Here you will find calculated values of the lattice parameter a and effective electron mass for 9 crystals of space group R3m. The calculations were done with optB86b-vdW in VASP 6.6.1.

```
crystal      a (Å)  electron mass (mₑ)
Mg2Hg3SeS4  4.1780                0.06
Ga2TeSe     3.9517                0.10
GaBSbAs     3.8694                0.31
GeSnP2      3.7852                0.33
ZnSnSe2     4.0016                0.35
Al2TeSe     3.9311                0.36
MgScGaO4    3.3115                0.43
ZnSnS2      3.8411                0.43
MoTeSe      3.4198                0.58
```

Looking at the lattice parameter a and the effective electron mass side by side, one tends to fall as the other rises. Compare ZnSnSe2 with GaBSbAs. Although ZnSnSe2 has the larger lattice parameter a (4.0016 Å, against 3.8694 Å for GaBSbAs), its effective electron mass of 0.35 mₑ is larger than the 0.31 mₑ of GaBSbAs.